Band gaps of crystals that contain oxygen

The table lists band gaps for 7 crystals that contain oxygen, calculated with PBE in GPAW. All crystals were first relaxed with PBEsol, and the calculations were then performed on the relaxed structures. The mean atomic mass depends only on the formula of a crystal and is therefore not part of the calculated results.

| crystal | structure | mean atomic mass (u) | band gap (eV) |
|---|---|---|---|
| CO2 | fluorite | 14.7 | 0.0 |
| SiGeSn2O8 | Imm2 | 38.8 | 1.8 |
| LaMg2TaO6 | C2/m | 46.4 | 3.2 |
| ScTa2AlO8 | P2 | 46.8 | 3.6 |
| LiLa2TaO6 | P2_1/c | 56.2 | 4.0 |
| HfTaO4 | P4/mmm | 70.6 | 0.0 |
| Hf2SnPbO6 | P4/mmm | 77.9 | 2.1 |

Averaged over the 4 crystals that contain tantalum, the band gap is 2.7 eV, while the remaining crystals average 1.3 eV. No clear connection between mean atomic mass and band gap can be seen among these crystals.

It should be kept in mind that these calculations say nothing about whether each crystal can actually be made. Some of them are known only on paper.